# Worked example: density, Fermi velocity and volume per atom of crystals of the CsCl type

We look at 10 crystals of the CsCl type. The table gives their density, Fermi velocity and volume per atom. The values were calculated in VASP with PBEsol. The mean atomic mass needs no calculation of the crystal. The formula is enough.

```
crystal,density (g/cm³),mean Fermi velocity (×10⁵ m/s),mean atomic mass (u),volume per atom (Å³)
ScAl,3.189,4.5,35.97,18.73
NaZn,3.311,9.7,44.18,22.16
BaIn,5.673,4.9,126.08,36.90
SnSe,7.029,7.7,98.84,23.35
MnFe,8.636,3.1,55.39,10.65
InAg,9.188,11.8,111.34,20.12
CoRh,10.774,2.9,80.92,12.47
CoW,15.485,2.8,121.39,13.02
CuPt,16.301,3.1,129.31,13.17
HfW,16.830,5.2,181.17,17.87
```

Sort the crystals by Fermi velocity. The volume per atom then mostly grows as well. So a higher Fermi velocity tends to mean a larger volume per atom. Compare InAg and BaIn. The Fermi velocity is higher for InAg, 11.8 ×10⁵ m/s against 4.9 ×10⁵ m/s. Still, the volume per atom of InAg is smaller, 20.12 Å³ against 36.90 Å³.